**Calculated transverse speed of sound, Young's modulus, longitudinal speed of sound and lattice parameter c for crystals of space group Pca2_1**

The table below holds calculated values of transverse speed of sound, Young's modulus, longitudinal speed of sound and lattice parameter c for 9 crystals of space group Pca2_1. All of them come from MACE-MPA-0 runs in MACE.

```
crystal  transverse speed of sound (km/s)  Young's modulus (GPa)  longitudinal speed of sound (km/s)  c (Å)
LiGeNO                               3.81                  141.4                               6.325  5.042
HfO2                                 3.18                  268.7                               5.787  5.087
ZnAlNO                               4.07                  191.8                               7.536  5.159
CuSnO3                               2.94                  153.1                               5.559  5.311
ZnSnO3                               3.16                  173.6                               5.950  5.330
LiSnNO                               2.76                   91.6                               4.836  5.443
CdSnO3                               2.76                  145.6                               5.450  5.583
TiNbO4                               3.33                  142.5                               7.033  5.628
PdPtTe4                              1.65                   65.0                               3.323  6.703
```

Crystals with a higher transverse speed of sound mostly have a smaller lattice parameter c. TiNbO4 and CuSnO3 go against this tendency: TiNbO4 has the higher transverse speed of sound (3.33 km/s against 2.94 km/s), yet its lattice parameter c is larger (5.628 Å against 5.311 Å). PdPtTe4 has the largest lattice parameter c in the table, 6.703 Å, and LiGeNO the smallest, 5.042 Å.